The volume per atom and longitudinal speed of sound of crystals of space group Cm

Using Stillinger-Weber in LAMMPS, I worked out the volume per atom and longitudinal speed of sound for 18 crystals of space group Cm, and these calculated values make up the table below.

| crystal | volume per atom (Å³) | longitudinal speed of sound (km/s) |
|---|---|---|
| Zn4Cd2TeSe2S3 | 23.77 | 4.828 |
| Zn3CdHg2S6 | 22.27 | 4.737 |
| ZnCd2HgS4 | 23.58 | 4.476 |
| Cd2SeS | 26.23 | 4.450 |
| Cd4TeSeS2 | 27.66 | 4.197 |
| Cd2HgSeS2 | 25.86 | 4.106 |
| Zn4Hg4Se3S5 | 23.53 | 4.000 |
| Cd6Te3SeS2 | 29.64 | 3.864 |
| Zn3CdHg2Se6 | 25.24 | 3.833 |
| ZnHg2SeS2 | 24.23 | 3.738 |
| ZnCdHgSe3 | 26.08 | 3.717 |
| Cd5HgTe5S | 32.27 | 3.449 |
| Cd3HgTe3S | 31.46 | 3.444 |
| Zn3CdHg2Te6 | 30.96 | 3.341 |
| Hg2SeS | 26.58 | 3.312 |
| Zn2CdHg3Te6 | 31.87 | 3.141 |
| ZnCdHg2Te4 | 32.34 | 3.119 |
| Hg7Te5S2 | 30.95 | 2.920 |

The longitudinal speed of sound ranges from 2.920 km/s for Hg7Te5S2 up to 4.828 km/s for Zn4Cd2TeSe2S3. On the whole, crystals with a higher longitudinal speed of sound have a smaller volume per atom, although the pattern is not perfect. One exception concerns Cd4TeSeS2 and ZnHg2SeS2. The longitudinal speed of sound is higher for Cd4TeSeS2 (4.197 km/s) than for ZnHg2SeS2 (3.738 km/s), while the volume per atom of Cd4TeSeS2, at 27.66 Å³, is larger than that of ZnHg2SeS2, at 24.23 Å³. In the series Zn3CdHg2S6 4.737 km/s, Zn3CdHg2Se6 3.833 km/s, Zn3CdHg2Te6 3.341 km/s, only one element changes, moving down its group, and the longitudinal speed of sound falls at each step.